## Crystals of two elements, density and volume per atom

Listed below are the density and volume per atom of 19 crystals of two elements, as calculated with BLYP in VASP. No calculation is involved in the mean atomic mass. It is fixed by the formula.

| crystal | structure | mean atomic mass (u) | density (g/cm³) | volume per atom (Å³) |
|---|---|---|---|---|
| Al2O3 | R-3c | 20 | 3.8 | 8.92 |
| VO2 | rutile | 28 | 4.5 | 10.26 |
| HfO2 | P2_1/c | 70 | 9.7 | 12.04 |
| AlNi | CsCl type | 43 | 5.7 | 12.49 |
| ZrN | rock salt | 53 | 7.0 | 12.57 |
| AlRu | CsCl type | 64 | 7.6 | 14.04 |
| CaO | rock salt | 28 | 3.2 | 14.51 |
| TaSi2 | P6_422 | 79 | 8.5 | 15.45 |
| SiO2 | P4_12_12 | 20 | 2.1 | 15.99 |
| CaNi2 | cubic Laves | 52 | 5.4 | 16.25 |
| TiAl | WC type | 37 | 3.6 | 17.23 |
| NbCu | rock salt | 78 | 7.4 | 17.63 |
| TaF3 | ReO3 type | 59 | 5.5 | 18.06 |
| BaO2 | I4/mmm | 56 | 5.2 | 18.15 |
| NiSb | NiAs type | 90 | 7.9 | 19.00 |
| InPd | rock salt | 111 | 8.2 | 22.36 |
| TlF | I4/mmm | 112 | 7.7 | 24.22 |
| InAs | rock salt | 95 | 6.1 | 25.85 |
| KI | rock salt | 83 | 2.8 | 49.45 |

On the whole, a higher mean atomic mass tends to come with a larger volume per atom. HfO2 and TiAl go against this tendency. With a mean atomic mass of 70 u, HfO2 is above TiAl (37 u), while the volume per atom of HfO2, 12.04 Å³, is smaller than that of TiAl, 17.23 Å³. The largest volume per atom in the table belongs to KI, with 49.45 Å³, and the smallest to Al2O3, with 8.92 Å³.